The minimum direct gap and effective electron mass of crystals that contain nitrogen compared

Here we look at 9 crystals that contain nitrogen. Their minimum direct gap and effective electron mass, given in the table, come from calculations with r2SCAN carried out in VASP 6.6.1.

\begin{tabular}{lrr}
\hline
crystal & minimum direct gap (eV) & electron mass (mₑ) \\
\hline
NaNbN2 (R-3m) & 1.6 & 0.63 \\
ZrSi4GeN8 (I-4) & 2.9 & 0.49 \\
Sc2BN3 (P6\_3mc) & 2.7 & 0.35 \\
Al2BN3 (P6\_3mc) & 5.1 & 0.49 \\
KNaH4N2 (Pm) & 2.4 & 0.45 \\
Al4PN3 (Cm) & 0.9 & 0.28 \\
Ga4N3F3 (Cm) & 1.2 & 0.20 \\
MgTiN2 (I-42d) & 3.1 & 0.84 \\
Y2Sc2GaN5 (R3m) & 1.6 & 0.32 \\
\hline
\end{tabular}

- As a rule, though not without exceptions, a larger effective electron mass goes together with a larger minimum direct gap in this table.
- One exception is NaNbN2 compared with Sc2BN3. Its effective electron mass of 0.63 mₑ exceeds the 0.35 mₑ of Sc2BN3, while its minimum direct gap of 1.6 eV is smaller than the 2.7 eV of Sc2BN3.
- The effective electron mass ranges from 0.20 mₑ for Ga4N3F3 up to 0.84 mₑ for MgTiN2.